The table holds calculated minimum direct gap and mean nearest-neighbour distance. It covers 11 crystals of space group P4mm that contain oxygen. The calculations used optB88-vdW in CP2K. The mean atomic mass is taken directly from the formula. These calculations do not show whether all of these crystals can be made. Some exist only on paper.

```
crystal    mean atomic mass (u)  minimum direct gap (eV)  mean nearest-neighbour distance (Å)
TiGeO3                    33.70                     2.83                               1.9268
BaSrTi2O6                 41.67                     2.29                               2.0913
BaTiO3                    46.64                     2.27                               2.1008
CaSnO2                    47.70                     1.89                               2.2512
ZnGeSn2O4                 54.93                     1.90                               2.1349
GeSnO2                    55.83                     2.42                               2.1705
SrSnO2                    59.58                     1.59                               2.3168
PbTiO3                    60.61                     2.96                               2.0087
ZrTiPb2O6                 64.95                     2.08                               2.0940
ZnHgSn2O4                 70.92                     0.45                               2.1900
BaSnO2                    72.01                     1.40                               2.3739
```

As a rule, the mean nearest-neighbour distance is smaller where the minimum direct gap is larger. The rule is not strict. An exception: GeSnO2 has a larger minimum direct gap than ZrTiPb2O6 (2.42 eV against 2.08 eV). Its mean nearest-neighbour distance is larger all the same (2.1705 Å against 2.0940 Å).